Volume per atom and longitudinal speed of sound of crystals of space group P4/mmm

The table lists volume per atom and longitudinal speed of sound for 9 crystals of space group P4/mmm. All values were calculated with PBEsol in Quantum ESPRESSO.

```
crystal    volume per atom (Å³)  longitudinal speed of sound (km/s)
LaPdPb2                    25.1                                 3.1
La2SeS                     25.9                                 4.7
KNaH2                      18.1                                 5.0
LaYS2                      22.5                                 5.4
IrRu                       13.7                                 6.3
Ca2MgAsN                   18.8                                 6.7
TiNbH4                      7.3                                 6.7
HfNbN2                     10.9                                 6.8
Sr2ScTaO6                  13.2                                 6.8
```

Consider Ca2MgAsN and HfNbN2. Their longitudinal speed of sound is almost equal, at 6.7 km/s and 6.8 km/s. Their volume per atom is not, at 18.8 Å³ and 10.9 Å³. The longitudinal speed of sound and the volume per atom tend to move in opposite directions. Sr2ScTaO6 and TiNbH4 go against the tendency. The longitudinal speed of sound is higher for Sr2ScTaO6, at 6.8 km/s against 6.7 km/s. Its volume per atom is still larger, at 13.2 Å³ against 7.3 Å³. The mean longitudinal speed of sound is 4.4 km/s among the 3 crystals that contain lanthanum. It is 6.4 km/s among the others.